This memo reports the minimum direct gap, ionisation energy and electron affinity of 12 films with (100) faces. All values were calculated with PBE using GPAW 26.7.0. All crystal structures had been relaxed with PBEsol before the present calculations were made.

| crystal | crystal structure | film | minimum direct gap (eV) | ionisation energy (eV) | electron affinity (eV) |
|---|---|---|---|---|---|
| AlGaO3(100) | C2/m | 5.9 Å | 3.3 | 7.151 | 3.9 |
| TiO2(100) | rutile | 4.6 Å | 3.2 | 7.954 | 4.8 |
| HfTiO4(100) | C2 | 7.3 Å | 3.2 | 7.652 | 4.5 |
| Ta2O5(100) | Pmmn | 3.8 Å | 2.9 | 6.665 | 3.9 |
| ZnCdF4(100) | Cmmm | 13.9 Å | 2.5 | 8.354 | 5.9 |
| GaAlP2(100) | Pmn2_1 | 3.8 Å | 2.3 | 5.752 | 3.6 |
| GeO2(100) | – | 11 Å, O at the surface | 1.9 | 8.141 | 6.2 |
| Rb2S3(100) | Cmc2_1 | 14.7 Å | 1.4 | 4.454 | 3.1 |
| GaCu2BS4(100) | I-4 | 12.7 Å | 1.3 | 5.465 | 4.3 |
| Al4GaP5(100) | I-4 | 13.0 Å | 1.1 | 5.538 | 4.7 |
| MgHg2Te2S(100) | Imm2 | 6.7 Å | 0.7 | 5.044 | 4.3 |
| PbO2(100) | Pbcn | 5.1 Å | 0.5 | 7.238 | 6.7 |

The ionisation energy ranges from 4.454 eV for Rb2S3(100) to 8.354 eV for ZnCdF4(100). In general, crystals with a larger electron affinity also have a higher ionisation energy, although the relation is not strict.

This does not hold for Al4GaP5(100) and AlGaO3(100). The electron affinity is 4.7 eV for Al4GaP5(100) and 3.9 eV for AlGaO3(100), whereas the ionisation energy is 5.538 eV for Al4GaP5(100) and 7.151 eV for AlGaO3(100), so that the ionisation energy of Al4GaP5(100) is lower. A second exception is given by MgHg2Te2S(100) and GaAlP2(100). Of the two, the larger electron affinity belongs to MgHg2Te2S(100) (4.3 eV, against 3.6 eV for GaAlP2(100)), while its ionisation energy of 5.044 eV is nonetheless lower than the 5.752 eV of GaAlP2(100). A mean ionisation energy of 4.988 eV is obtained for the 3 crystals that contain sulfur, against 7.161 eV for all others.